### Crystals of 5 elements: density and mean nearest-neighbour distance

The table below lists density and mean nearest-neighbour distance for 9 crystals of 5 elements, calculated with PET-OMat-S+D3(BJ) in UPET. Mean atomic masses follow from the formulas alone and are not part of the computed results.

| crystal | structure | density (g/cm³) | mean nearest-neighbour distance (Å) | mean atomic mass (u) |
|---|---|---|---|---|
| Bi4SbAs3Te6Se6 | Pm | 7.10 | 2.88 | 121.1 |
| InBi2SbTeSe5 | Cm | 6.90 | 2.82 | 117.7 |
| MgZnCdHgTe4 | I-4 | 5.81 | 2.71 | 114.1 |
| AlGaInSe2S | Cm | 4.45 | 2.43 | 66.9 |
| BaSrZrHfO6 | Pmmm | 6.79 | 2.25 | 59.1 |
| HfSiGe2Sn4O16 | Fmmm | 6.74 | 1.94 | 45.1 |
| Al3GaIn2P2N4 | P1 | 4.67 | 2.03 | 41.5 |
| ScInSiGeO7 | P1 | 4.53 | 1.76 | 33.9 |
| GaInH6N2F6 | Cm | 3.40 | 1.48 | 20.8 |

A higher density mostly goes together with a higher mean atomic mass in this table. An exception is found in BaSrZrHfO6 and MgZnCdHgTe4: the density of BaSrZrHfO6 is higher (6.79 g/cm³ against 5.81 g/cm³), but its mean atomic mass of 59.1 u is lower than the 114.1 u of MgZnCdHgTe4. Comparing MgZnCdHgTe4 with BaSrZrHfO6: the mean atomic mass is higher for MgZnCdHgTe4, but so is the volume per atom, 32.622 Å³ against 14.438 Å³. With density given by mass over volume per atom, the greater volume makes MgZnCdHgTe4 the less dense of the two. InBi2SbTeSe5 and BaSrZrHfO6 have nearly the same density (6.90 g/cm³ and 6.79 g/cm³) but clearly different values of mean atomic mass (117.7 u and 59.1 u). The 3 crystals that contain gallium have a mean density of 4.17 g/cm³. The others have a mean of 6.31 g/cm³. The density ranges from 3.40 g/cm³ for GaInH6N2F6 to 7.10 g/cm³ for Bi4SbAs3Te6Se6.